In this table you will find 7 crystals that contain gallium. I computed their minimum direct gaps with PBE, running GPAW 26.7.0. For the structures I relied on a prior relaxation with PBEsol, a separate method from the one behind these numbers. I have included the mean atomic mass, but it was not calculated in the same sense as the other columns. It comes from the formula alone.

```
crystal           minimum direct gap (eV)  mean atomic mass (u)
AlGa4InAs6 (Cm)                     0.474                  72.5
GaIn2AsP2 (Imm2)                    0.597                  72.7
Ga2HgSe4 (I-4)                      1.060                  93.7
Al2GaInP4 (P3m1)                    1.173                  45.3
Y3GaN4 (P3m1)                       1.239                  49.1
Al2GaInN4 (Cm)                      1.764                  36.8
AlGaO3 (R-3)                        4.245                  28.9
```

If I compare two crystals from the table, the one with the higher mean atomic mass more often than not has the smaller minimum direct gap. Not every pair fits. For Ga2HgSe4 and AlGa4InAs6 the mean atomic mass is 93.7 u and 72.5 u, the minimum direct gap 1.060 eV and 0.474 eV, so Ga2HgSe4 has the larger minimum direct gap in spite of its higher mean atomic mass. The minimum direct gap ranges from 0.474 eV for AlGa4InAs6 up to 4.245 eV for AlGaO3. These calculations do not tell me whether all of these crystals can be made, and some of them exist only on paper.